Calculated work function and surface energy for films with (100) faces

The values in this table are work function and surface energy for 9 films with (100) faces, calculated in GPAW 26.7.0 at the r2SCAN level.

| crystal | crystal structure | film | work function (eV) | surface energy (J/m²) |
|---|---|---|---|---|
| Ti2NiIrSi2(100) | Pmn2_1 | 7.4 Å | 4.56 | 2.6 |
| Ga2Te5(100) | I4/m | 3.9 Å | 5.78 | 0.4 |
| HfTiSi3Ge(100) | C2 | 4.3 Å | 4.12 | 1.4 |
| YC2(100) | I4/mmm | 3.6 Å | 3.45 | 1.1 |
| NiSi(100) | Pmmn | 7.4 Å | 4.97 | 1.6 |
| Al2Cu(100) | I4/mcm | 9.0 Å | 4.24 | 1.5 |
| SrPd2Ge2(100) | I4/mmm | 6.6 Å | 3.65 | 1.0 |
| Ti2Mo3(100) | C2/m | 6.3 Å | 3.38 | 2.5 |
| SrPtGe3(100) | I4mm | 4.5 Å | 4.07 | 0.8 |

Looking at the work function, the range runs from 3.38 eV for Ti2Mo3(100) up to 5.78 eV for Ga2Te5(100). In this table there is no clear relation between the surface energy and the work function.